The table below holds extinction coefficient at 589 nm and density of states near the Fermi level for 9 crystals of four elements. All values were calculated with r2SCAN using VASP. Calculations like these say nothing about whether each crystal can actually be made. Some of them exist only on paper.

```
crystal    structure  extinction coefficient at 589 nm  DOS within 0.2 eV of the Fermi level (states/eV per atom)
Zr2TiNbN2       Amm2                               2.8                                                       0.43
Zr2TiTaN2       Amm2                               2.7                                                       0.42
Cd2Cu2AsP      P-6m2                               2.5                                                       0.27
SrCaRu2O6     P4/mmm                               0.2                                                       0.23
Zr2HfTiN2       Amm2                               2.5                                                       0.45
GaBSbAs         Pmm2                               0.4                                                       0.03
Ba2Cu2AsP      P-6m2                               1.7                                                       0.10
Co2CuPdO4       P2/m                               1.8                                                       0.25
Cu2PdPtO4       P2/m                               3.1                                                       0.74
```

Cu2PdPtO4 has the highest extinction coefficient at 589 nm in the table, 3.1. SrCaRu2O6 has the lowest, 0.2. Crystals with a higher extinction coefficient at 589 nm mostly have a higher density of states near the Fermi level as well. Exception: Zr2TiTaN2 has the higher extinction coefficient at 589 nm (2.7 vs 2.5 for Zr2HfTiN2), but its density of states near the Fermi level is lower (0.42 states/eV per atom vs 0.45 states/eV per atom). Averaged over the 3 crystals that contain zirconium, the extinction coefficient at 589 nm is 2.7. Over the rest it is 1.6.